For 10 crystals that contain germanium, the table gives volumes per atom. The values come from AM05 calculations that I run in VASP. The mean atomic mass is not a calculated result. It follows from the formula alone.

| crystal | structure | volume per atom (Å³) | mean atomic mass (u) |
|---|---|---|---|
| GeTe2 | P4_12_12 | 33.253 | 109.28 |
| SiGe2Sn | P-4m2 | 24.943 | 73.01 |
| Ge7Sn | Pmm2 | 24.601 | 78.39 |
| Si3Ge4Sn | P-43m | 23.169 | 61.69 |
| SiGe | zinc blende | 21.514 | 50.36 |
| SnGeSiC | Cm | 18.026 | 57.86 |
| CoGe2 | rutile | 16.232 | 68.06 |
| Ti2NbGe6 | C222 | 15.618 | 69.38 |
| Nb2Mo2Si5Ge3 | Amm2 | 14.323 | 61.34 |
| Si4GeC3 | P-43m | 12.632 | 27.63 |

Crystals with a larger volume per atom mostly have a higher mean atomic mass as well, though not without exception. Against this tendency, SiGe has a larger volume per atom than Ti2NbGe6 (21.514 Å³ against 15.618 Å³) and yet a lower mean atomic mass (50.36 u against 69.38 u). The volume per atom is largest for GeTe2, at 33.253 Å³, and smallest for Si4GeC3, at 12.632 Å³.